## Crystals of space group P3m1 that contain carbon and their calculated density and lattice parameter a

For 10 crystals of space group P3m1 that contain carbon, the density and lattice parameter a listed here were obtained from calculations with SCAN, carried out in VASP 6.6.1. The column of mean atomic mass is derived from the chemical formulae rather than from the calculations.

```
crystal     density (g/cm³)  a (Å)  mean atomic mass (u)
GePb2C                  8.3  4.098                124.76
GeSn2C                  6.1  3.936                 80.52
Ge2Pb5C3                8.5  3.770                121.73
TaSi4C5                 5.3  3.123                 35.33
Ge5PbC2                 6.9  3.299                 74.30
Ge5C                    5.4  3.788                 62.53
Si3Ge2C                 3.8  3.658                 40.25
Cr4MoAs4C               8.0  3.082                 61.56
NbVC                    6.9  3.013                 51.95
Zr3Al2W3C4              9.4  3.141                 77.27
```

In general, a larger lattice parameter a is accompanied by a higher mean atomic mass, though the relation is not strict. Compare TaSi4C5 and NbVC: the lattice parameter a is larger for TaSi4C5 (3.123 Å against 3.013 Å), whereas the mean atomic mass of TaSi4C5 is lower (35.33 u against 51.95 u). This does not follow the tendency. An additional case of this kind is given by Ge5C and Zr3Al2W3C4, for which the larger lattice parameter a belongs to Ge5C (3.788 Å, compared with 3.141 Å for Zr3Al2W3C4), whereas the mean atomic mass of Ge5C is lower (62.53 u, compared with 77.27 u).